Calculated band gap on the k-point mesh, formation energy and net spin moment per atom for crystals that contain nickel

For 11 crystals that contain nickel, band gap on the k-point mesh, formation energy and net spin moment per atom were calculated with PBE+U using VASP. The results are listed below. Zero stands for any gap under 0.1 eV. The mean atomic mass needs no calculation. It is fixed by the formula.

| crystal | structure | gap on the k-point mesh (eV) | mean atomic mass (u) | formation energy (eV/atom) | net moment per atom (μB) |
|---|---|---|---|---|---|
| KNi3F10 | I-42m | 1.2 | 28.9 | −1.836 | 0.0 |
| Li2Ni2SbO6 | C222_1 | 0.7 | 31.7 | −1.724 | 0.3 |
| MgNi5O8 | F-43m | 0.0 | 31.8 | −1.298 | 0.1 |
| Ni9Cu3O16 | P-4m2 | 0.0 | 34.8 | −1.000 | 0.1 |
| Rb2Ni3GeF12 | R-3m | 3.7 | 36.0 | −2.657 | 0.1 |
| MnNiMo2O8 | C2/m | 2.1 | 36.1 | −1.956 | 0.6 |
| NaSrNiO3 | Cmce | 2.1 | 36.2 | −1.855 | 0.0 |
| Rb2KNi3F9 | P4/mmm | 4.6 | 37.1 | −2.645 | 0.1 |
| CsZnNiF6 | Imma | 1.4 | 41.2 | −2.472 | 0.0 |
| Ni2WO6 | P4_2/mnm | 0.0 | 44.1 | −1.469 | 0.2 |
| GdLuNi8B2 | P6/mmm | 0.0 | 68.6 | −0.498 | 0.6 |

Formation energy generally runs against band gap on the k-point mesh: crystals whose band gap on the k-point mesh is larger mostly have a lower formation energy. The tendency does not hold for NaSrNiO3 and CsZnNiF6. With band gap on the k-point mesh values of 2.1 eV and 1.4 eV, the formation energy of NaSrNiO3 is higher: −1.855 eV/atom against −2.472 eV/atom. These calculations do not show whether all of these crystals can be made. Some exist only on paper.